**Ionisation energy, mean nearest-neighbour distance, band gap and electron affinity of films that contain calcium**

Shown below are 13 films that contain calcium with their ionisation energy, mean nearest-neighbour distance, band gap and electron affinity. All values were calculated with r2SCAN using the unnamed plane-wave code.

```
crystal            crystal structure                     film  ionisation energy (eV)  mean nearest-neighbour distance (Å)  band gap (eV)  electron affinity (eV)
Ca3Br2F4(111)                      –   9 Å, Br at the surface                   7.837                                 2.46          4.827                    3.01
SrCaTi2O6(100)                 I-42m                   10.8 Å                   6.516                                 1.98          3.014                    3.50
CaMg2Sb2(10-11)                P-3m1                   10.6 Å                   5.137                                 2.86          1.280                    3.86
Ca2BrCl3(11-20)                P-6m2                   11.8 Å                   6.515                                 2.66          4.741                    1.77
CaMgGe(110)             half-Heusler                   14.4 Å                   3.719                                 2.85          0.917                    2.80
CaF2(111)                          –    9 Å, F at the surface                   8.485                                 2.34          7.567                    0.92
Ba6Sr5Ca4S15(100)                  –  11 Å, Ca at the surface                   4.475                                 2.92          1.997                    2.48
Ca2Ge3O8(110)                   C2/m                    5.1 Å                   7.241                                 1.84          3.798                    3.44
Ca2PtO4(100)                    Pbam                   11.4 Å                   4.364                                 2.09          0.788                    3.58
SrCaCu2P2(11-20)               P-3m1                    8.0 Å                   3.447                                 2.47          0.946                    2.50
CaCu2O3(100)                    Pmmn                    8.1 Å                   4.308                                 1.91          0.471                    3.84
Ca4P2O(100)                   I4/mmm                   11.3 Å                   2.957                                 2.51          0.433                    2.52
CaClF(11-20)                P6_3/mmc                    7.9 Å                   7.347                                 2.41          6.160                    1.19
```

The ionisation energy generally follows the band gap. A larger band gap usually comes with a higher ionisation energy, though not in every case. SrCaCu2P2(11-20) and Ca2PtO4(100) go against this tendency. The band gap of SrCaCu2P2(11-20) is larger (0.946 eV against 0.788 eV), while its ionisation energy is lower: 3.447 eV against 4.364 eV. Taking the 3 crystals that contain fluorine as a group, their mean ionisation energy is 7.890 eV. The remaining crystals average 4.868 eV. Of the crystals in the table, CaF2(111) has the highest ionisation energy at 8.485 eV, and Ca4P2O(100) has the lowest, at 2.957 eV.